A table of crystals that contain indium with minimum direct gaps

We ran PBE+SOC in GPAW on 7 crystals that contain indium. What came out is the minimum direct gaps you see in the table. The structures weren't relaxed with the same method. That was done beforehand with PBE. The mean atomic mass is just the formula, worked out. No calculation needed.

```
crystal,structure,minimum direct gap (eV),mean atomic mass (u)
AlInS3,P6_3/mmc,1.001,47.60
InAlN2,P3m1,0.873,42.45
Al2In2SbAs2P,Pm,0.228,73.27
Sc2AlInN4,C2/m,1.850,35.97
GaInCu2S4,I-4,0.292,54.98
AlGaInP3,P3m1,0.868,50.74
Sc2AlInN4,Cmmm,0.960,35.97
```

- Put the mean atomic mass next to the minimum direct gap. Mostly, when one goes up, the other goes down.
- The trend isn't perfect. Compare AlInS3 with InAlN2. Mean atomic mass: 47.60 u and 42.45 u. Minimum direct gap: 1.001 eV and 0.873 eV. So AlInS3 has the higher mean atomic mass, but its minimum direct gap is larger.
- The minimum direct gap runs from 0.228 eV for Al2In2SbAs2P up to 1.850 eV for Sc2AlInN4 (C2/m).
- Now group them. Crystals that contain nitrogen: 3 of them, mean minimum direct gap 1.228 eV. All the others: mean minimum direct gap 0.597 eV.